**Density of states near the Fermi level and work function across films with (001) faces**

This covers 10 films with (001) faces. For each one the table gives density of states near the Fermi level and work function, calculated with MS2 in GPAW. I didn't relax the structures with the method used here. They had been relaxed with PBE beforehand.

\begin{tabular}{lrrrr}
\hline
crystal & crystal structure & film & DOS within 0.2 eV of the Fermi level (states/eV per atom) & work function (eV) \\
\hline
NbC(001) & – & 11 Å, Nb at the surface & 0.35 & 3.6 \\
Ta2NbC3(001) & Immm & 9.5 Å & 0.37 & 4.1 \\
Co2PtIrSi4(001) & – & 9 Å, Pt at the surface & 0.44 & 4.9 \\
HfVGa(001) & – & 7 Å, Ga at the surface & 0.56 & 3.6 \\
MnP(001) & Pnma & 8.8 Å & 0.46 & 5.0 \\
ZrC(001) & – & 9 Å, Zr at the surface & 0.14 & 3.9 \\
WGe2(001) & I4/mmm & 16.6 Å & 0.63 & 4.7 \\
InAs(001) & – & 14 Å, As at the surface & 0.61 & 4.7 \\
RhSi(001) & P2\_1/c & 10.2 Å & 0.30 & 4.7 \\
ZrTiC2(001) & – & 9 Å, Ti at the surface & 0.14 & 4.7 \\
\hline
\end{tabular}

Work function and density of states near the Fermi level don't seem related here. Neither one tells you much about the other. The mean density of states near the Fermi level is 0.25 states/eV per atom for the 4 crystals that contain carbon. For all others it is 0.50 states/eV per atom.